Calculated electron affinity and ionisation energy for a set of films with (100) faces

The following table presents the electron affinity and ionisation energy of 14 films with (100) faces, as calculated with LDA using SIESTA 5.4.2. Prior to these calculations, the structures were relaxed with PBEsol.

```
crystal          crystal structure                   film  electron affinity (eV)  ionisation energy (eV)
BaSrBi(100)                 I4/mmm                  5.1 Å                    0.38                     0.4
Si5Sn(100)                   I-4m2        5.9 Å, H-capped                    3.64                     4.6
PdIrSi2(100)                Pmn2_1                  7.0 Å                    4.80                     4.8
Al2InSbAs2(100)               Imm2                  6.3 Å                    4.91                     5.1
Mg2SiSnN4(100)                 I-4                  9.4 Å                    5.11                     5.3
TeSe5(100)                      C2                 15.8 Å                    5.32                     5.6
Al2GaP3(100)                 I-4m2                  7.7 Å                    4.45                     5.7
HfVO4(100)                    Cmmm                  6.5 Å                    5.99                     6.2
Zr3S2O4(100)                     –  8 Å, S at the surface                    5.32                     6.5
Si2CN4(100)                   Aea2                  5.5 Å                    3.24                     6.7
TaNO(100)                     C2/m                 12.4 Å                    4.93                     7.0
NbGaO4(100)                   C2/m                 11.9 Å                    4.78                     7.9
AlNO4(100)                    P2_1                  3.9 Å                    3.14                     8.2
MgCdF4(100)                   Cmmm                 10.4 Å                    5.28                     8.3
```

The ionisation energy does not follow the electron affinity in any recognizable way across the crystals listed. The ionisation energy ranges from 0.4 eV for BaSrBi(100) to 8.3 eV for MgCdF4(100). The 5 crystals that contain oxygen have a mean ionisation energy of 7.2 eV, while the remaining crystals have a mean of 5.2 eV.